For 9 films that contain nitrogen, the density of states near the Fermi level and surface energy were calculated with PBEsol using GPAW 26.7.0, and the results are collected below.

```
crystal,crystal structure,film,DOS within 0.2 eV of the Fermi level (states/eV per atom),surface energy (J/m²)
Hf3C2N(001),I4/mmm,6.9 Å,0.2,2.1
ZrN(001),rock salt,15.9 Å,0.3,1.6
Ti7C2N5(100),C2/m,9.4 Å,0.3,2.3
HfTi2N3(10-10),P-3m1,10.6 Å,0.4,2.9
TiNb2CN2(010),Imm2,8.7 Å,0.5,1.7
Zr2CN(100),P4/nmm,6.5 Å,0.5,3.3
ZrTi2N3(110),I4/mmm,4.4 Å,0.5,1.5
HfVN2(11-20),P-6m2,8.9 Å,0.6,1.7
TaVN(100),P4/nmm,7.6 Å,0.8,3.3
```

Knowing the density of states near the Fermi level of a crystal in this table tells you little about its surface energy. Of all the crystals listed, TaVN(100) comes out with the highest density of states near the Fermi level (0.8 states/eV per atom), while Hf3C2N(001) has the lowest (0.2 states/eV per atom).